**Numerical experiment: gap between filled and empty levels and maximum atomic spin moment of point defects in crystals that contain oxygen**

The table lists the gap between filled and empty levels and maximum atomic spin moment of 10 point defects in crystals that contain oxygen, all calculated with vdW-DF in SIESTA. The crystal structures had been relaxed beforehand with r2SCAN.

| crystal | crystal structure | defect | gap between filled and empty levels (eV) | max. spin moment of an atom (μB) |
|---|---|---|---|---|
| MgO | rock salt | Pt-doped, cell of 54 atoms | 0.94 | 1.256 |
| InBO3 | R-3c | B vacancy, cell of 39 atoms | 0.54 | 0.856 |
| KLaTi2O6 | P4/mmm | N-doped, cell of 40 atoms | 0.00 | 0.673 |
| CaMoO4 | I4_1/a | 12.5% N | 0.48 | 0.639 |
| CdSb2O6 | P-31m | Mo-doped, cell of 27 atoms | 0.00 | 0.639 |
| Sr2In2O5 | Ima2 | P-doped, cell of 36 atoms | 0.24 | 0.628 |
| Sr3V2O8 | R-3m | Mo-doped, cell of 26 atoms | 0.00 | 0.589 |
| In2Ge2O7 | Fd-3m | Ge vacancy, cell of 43 atoms | 0.00 | 0.561 |
| MgZnO2 | Pm | Mg vacancy (site 3 of 3), cell of 23 atoms | 0.00 | 0.489 |
| Mg2TiGeO6 | R3 | Ga-doped, cell of 40 atoms | 0.00 | 0.105 |

The largest maximum atomic spin moment belongs to Pt-doped MgO (1.256 μB) and the smallest to Ga-doped Mg2TiGeO6 (0.105 μB). On the whole, the gap between filled and empty levels is larger where the maximum atomic spin moment is larger. An exception is N-doped KLaTi2O6: its maximum atomic spin moment is larger than that of P-doped Sr2In2O5 (0.673 μB against 0.628 μB), yet its gap between filled and empty levels is smaller (0.00 eV against 0.24 eV).